### Calculated formation energy, effective hole mass and band gap of crystals that contain oxygen

Below are the calculated formation energy, effective hole mass and band gap of 14 crystals that contain oxygen. All values come from r2SCAN calculations in the unnamed code.

| crystal | structure | formation energy (eV/atom) | hole mass (mₑ) | band gap (eV) |
|---|---|---|---|---|
| TlCu7O4 | C2/m | -0.503 | 0.48 | 0.767 |
| ZrHfSn2O6 | R3m | -2.679 | 0.96 | 3.188 |
| Hf2GeO6 | P-3m1 | -2.797 | 1.03 | 2.784 |
| Sr3Al2O6 | I4/mmm | -3.173 | 1.09 | 2.640 |
| TaNb3Ga4O16 | I-42m | -2.520 | 1.28 | 2.231 |
| Sr2ZrHfO6 | Fm-3m | -3.581 | 1.30 | 4.113 |
| Sr6TiO8 | Fm-3m | -3.079 | 1.36 | 3.730 |
| InPO4 | Cmmm | -1.732 | 1.53 | 1.817 |
| Mg2TiSnO6 | R3 | -2.750 | 1.68 | 3.725 |
| SiSn2PbO8 | Cmmm | -1.806 | 1.70 | 0.884 |
| In2Ge2O7 | Fd-3m | -1.844 | 1.88 | 2.066 |
| Ta2O5 | Cmmm | -3.074 | 2.13 | 2.686 |
| BaSc2B2O7 | R32 | -3.174 | 2.48 | 4.641 |
| MgVPO6 | Cm | -2.504 | 5.97 | 2.517 |

The band gap ranges from 0.767 eV for TlCu7O4 to 4.641 eV for BaSc2B2O7. Crystals with a larger band gap mostly have a lower formation energy. Mg2TiSnO6 and Sr3Al2O6 run against this tendency. The band gap is 3.725 eV for Mg2TiSnO6 and 2.640 eV for Sr3Al2O6, but the formation energy of Mg2TiSnO6, -2.750 eV/atom, is higher than that of Sr3Al2O6, -3.173 eV/atom. A mean band gap of 3.494 eV is found for the 3 crystals that contain strontium, against 2.482 eV for the remaining ones.